# Point defects in crystals that contain cadmium: outward shift of the neighbours, defect formation energy and maximum shift of a host atom

Here are 12 point defects in crystals that contain cadmium with their outward shift of the neighbours, defect formation energy and maximum shift of a host atom, all calculated with PET-OMat-S in UPET.

```
crystal     crystal structure                                             defect  mean outward shift of neighbours (Å)  defect formation energy (eV)  max. shift of a host atom (Å)
Cd2SeS                  P-4m2                       Se vacancy, cell of 31 atoms                                 -0.18                           2.7                            0.7
Zn2CdO3                    Cm  Cd-on-Zn antisite (site 2 of 4), cell of 36 atoms                                  0.19                           1.0                            0.2
ZnCd3S4                 P-43m                        S vacancy, cell of 31 atoms                                 -0.22                           2.5                            0.6
CdPbTeSe                  R3m                Te-on-Cd antisite, cell of 28 atoms                                  0.05                           1.5                            0.1
HgCdSe2                  P3m1                Hg-on-Cd antisite, cell of 36 atoms                                  0.02                           0.9                            0.0
BaCd2Sb2                P-3m1                       Sb vacancy, cell of 29 atoms                                 -0.21                           1.6                            0.7
MgCd5Se3S3                 Pm          S vacancy (site 3 of 3), cell of 23 atoms                                 -0.20                           2.7                            0.7
Zn3Cd4SeS6                R3m   Se-on-S antisite (site 1 of 6), cell of 42 atoms                                  0.09                           0.2                            0.1
CdZnS2                   P3m1                       Cd vacancy, cell of 35 atoms                                 -0.16                           3.5                            0.2
Al4Cd                    R-3m                       Cd vacancy, cell of 34 atoms                                 -0.06                          -0.1                            0.1
Al4CdP4Se                 R3m   Al-on-P antisite (site 1 of 4), cell of 40 atoms                                  0.18                           3.4                            0.2
NaCdSb                   Pnma                       Cd vacancy, cell of 23 atoms                                 -0.01                           1.0                            0.3
```

On the whole, the maximum shift of a host atom falls as the outward shift of the neighbours rises: where the outward shift of the neighbours is larger, the maximum shift of a host atom tends to be smaller. Compare the Cd-on-Zn antisite in Zn2CdO3 with the Hg-on-Cd antisite in HgCdSe2. The outward shift of the neighbours is 0.19 Å for the Cd-on-Zn antisite in Zn2CdO3 and 0.02 Å for the Hg-on-Cd antisite in HgCdSe2. The maximum shift of a host atom is 0.2 Å and 0.0 Å. So the Cd-on-Zn antisite in Zn2CdO3 has the larger outward shift of the neighbours and yet the larger maximum shift of a host atom. The mean outward shift of the neighbours is -0.13 Å among the crystals that contain sulfur (there are 5) and 0.02 Å among the others. All defects here are neutral. Their energies assume that atoms are exchanged with the pure elements.